### Calculated maximum atomic spin moment and maximum gap near the Fermi level of indium-doped crystals

Listed below are 8 indium-doped crystals together with their maximum atomic spin moment and maximum gap near the Fermi level, as calculated with r2SCAN in VASP. Before these calculations, all structures were relaxed with PBEsol.

| crystal | crystal structure | defect | max. spin moment of an atom (μB) | max. gap near the Fermi level (eV) |
|---|---|---|---|---|
| PbF2 | Pnma | In-doped, cell of 24 atoms | 0.48 | 2.425 |
| Hf3Si3N8 | R3 | In-doped, cell of 28 atoms | 0.44 | 1.666 |
| Si2GeO6 | C2 | In-doped, cell of 36 atoms | 0.14 | 4.819 |
| Si3Ge3N8 | P-6 | In-doped, cell of 28 atoms | 0.15 | 3.137 |
| MgSe2O5 | Pbcn | In-doped, cell of 32 atoms | 0.26 | 2.705 |
| Mg3CdS4 | R3m | In-doped, −1.5% biaxial strain in the (111) plane, cell of 32 atoms | 0.25 | 2.580 |
| Mg2TiGeO6 | R3 | In-doped, cell of 40 atoms | 0.11 | 3.539 |
| SiGe2Sn3N8 | Pm | In-doped, cell of 28 atoms | 0.21 | 1.225 |

The maximum gap near the Fermi level is largest for In-doped Si2GeO6 (4.819 eV) and smallest for In-doped SiGe2Sn3N8 (1.225 eV). The maximum gap near the Fermi level and the maximum atomic spin moment broadly run against each other: where the maximum gap near the Fermi level is larger, the maximum atomic spin moment is usually smaller. The tendency breaks down for In-doped PbF2 and In-doped SiGe2Sn3N8: In-doped PbF2 has the larger maximum gap near the Fermi level of the two (2.425 eV against 1.225 eV), yet its maximum atomic spin moment (0.48 μB) is larger than that of In-doped SiGe2Sn3N8 (0.21 μB).